The values of lattice parameter b, net spin moment per atom outside the frozen 4f shells and lattice parameter c in this table are calculated, not measured. They come from PBE runs in VASP 6.6.1 for 8 crystals of space group Immm that contain rhenium.

| crystal | b (Å) | net moment per atom, without frozen 4f (μB) | c (Å) |
|---|---|---|---|
| HoFe10Re2 | 8.43 | 1.46 | 8.595 |
| TmFe10Re2 | 8.41 | 1.45 | 8.571 |
| DyFe10Re2 | 8.44 | 1.46 | 8.609 |
| ErFe10Re2 | 8.42 | 1.45 | 8.582 |
| TbFe10Re2 | 8.45 | 1.46 | 8.622 |
| SmFe10Re2 | 8.49 | 1.48 | 8.677 |
| PrFe6Ni4Re2 | 8.45 | 1.15 | 8.616 |
| NdFe10Re2 | 8.53 | 1.49 | 8.712 |

Of all entries, NdFe10Re2 shows the largest net spin moment per atom outside the frozen 4f shells (1.49 μB). The smallest net spin moment per atom outside the frozen 4f shells belongs to PrFe6Ni4Re2 (1.15 μB). Sorting by net spin moment per atom outside the frozen 4f shells roughly sorts by lattice parameter c in the same direction. The match is not exact. HoFe10Re2 has a larger net spin moment per atom outside the frozen 4f shells than PrFe6Ni4Re2, at 1.46 μB against 1.15 μB. Yet its lattice parameter c is smaller, at 8.595 Å against 8.616 Å.